# Change in volume per atom, distance to the site's neighbours and substitution energy of point defects in crystals that contain tellurium

The table lists change in volume per atom, distance to the site's neighbours and substitution energy for 15 point defects in crystals that contain tellurium. All values are calculated with MACE-MPA-0 in MACE.

| crystal | crystal structure | defect | change in volume (%) | mean distance to neighbours (Å) | substitution energy (eV) |
|---|---|---|---|---|---|
| Sc2Ge2Te4Se | Cm | Sn-doped, cell of 36 atoms | 1.755 | 3.10 | 2.35 |
| Nb3Te | Pm-3n | I-doped, cell of 32 atoms | -0.258 | 3.05 | 2.73 |
| LiGaTe2 | R3m | Sn-doped, cell of 28 atoms | 2.494 | 2.99 | 0.43 |
| Mg4Te2SeS | Pm | Br-doped, cell of 32 atoms | 0.187 | 2.94 | 0.32 |
| PtTe | NiAs type | Li-doped, cell of 32 atoms | -0.103 | 2.90 | -1.14 |
| Mg2InAgTe4 | I-42m | Cd-doped, cell of 40 atoms | 0.409 | 2.87 | 0.07 |
| ZnHgTeSe | R3m | Ga-doped, cell of 28 atoms | 1.733 | 2.87 | 0.49 |
| InCuTe2 | I-42d | Hg-doped, cell of 32 atoms | -0.167 | 2.86 | 0.51 |
| AlCuTe2 | R-3m | Zn-doped, cell of 28 atoms | 0.872 | 2.86 | -0.40 |
| MgZnCd2TeS3 | Pm | Tl-doped, cell of 32 atoms | 1.128 | 2.79 | 1.23 |
| PbTe | rock salt | Ru-doped, cell of 32 atoms | -2.322 | 2.78 | 2.35 |
| Al2CdTe4 | I4_1/amd | Ga-doped, cell of 28 atoms | -1.309 | 2.72 | 0.11 |
| HgTe | P3_221 | Al-doped, cell of 24 atoms | -1.305 | 2.66 | -0.62 |
| Be3Cd2TeS4 | R3m | Cl-doped, cell of 30 atoms | 1.743 | 2.60 | 0.59 |
| BeTe | zinc blende | Sb-doped, cell of 32 atoms | 0.119 | 2.44 | 1.63 |

I-doped Nb3Te tops the table in substitution energy with 2.73 eV, and Li-doped PtTe comes last with -1.14 eV. Distance to the site's neighbours shows no clear dependence on substitution energy among these crystals.